Table of work function and surface energy for films with (110) faces

The table below lists the work function and surface energy of 9 films with (110) faces, as I calculated them with PBE in GPAW.

```json
[
  {"crystal": "FeN(110)", "crystal structure": "zinc blende", "film": "9.0 Å", "work function (eV)": 5.01, "surface energy (J/m²)": 1.44},
  {"crystal": "MnCoPd2(110)", "crystal structure": "Pmmm", "film": "4.4 Å", "work function (eV)": 4.72, "surface energy (J/m²)": 1.46},
  {"crystal": "Fe2NiRu(110)", "crystal structure": "P4/mmm", "film": "4.2 Å", "work function (eV)": 4.71, "surface energy (J/m²)": 2.01},
  {"crystal": "FeCoNi2B2(110)", "crystal structure": "Fmm2", "film": "7.3 Å", "work function (eV)": 4.58, "surface energy (J/m²)": 2.39},
  {"crystal": "BaNi2As2(110)", "crystal structure": "C2/m", "film": "11.8 Å", "work function (eV)": 4.12, "surface energy (J/m²)": 0.57},
  {"crystal": "NaScPd2(110)", "crystal structure": "P4/mmm", "film": "6.8 Å", "work function (eV)": 3.46, "surface energy (J/m²)": 0.88},
  {"crystal": "Li3In(110)", "crystal structure": "Fm-3m", "film": "7.0 Å", "work function (eV)": 3.44, "surface energy (J/m²)": 0.63},
  {"crystal": "YAu(110)", "crystal structure": "CsCl type", "film": "12.7 Å", "work function (eV)": 3.31, "surface energy (J/m²)": 0.95},
  {"crystal": "NaTl(110)", "crystal structure": "CsCl type", "film": "13.6 Å", "work function (eV)": 3.03, "surface energy (J/m²)": 0.32}
]
```

As a rule, the work function and the surface energy rise together in this table, though not in every case. One deviation concerns FeN(110) and FeCoNi2B2(110): with 5.01 eV against 4.58 eV, FeN(110) has the larger work function, yet its surface energy, 1.44 J/m², is lower than the 2.39 J/m² of FeCoNi2B2(110). A mean surface energy of 1.95 J/m² is found for the 3 crystals that contain iron, against 0.80 J/m² for the remaining ones. Of the crystals listed, FeCoNi2B2(110) has the highest surface energy (2.39 J/m²) and NaTl(110) the lowest surface energy (0.32 J/m²).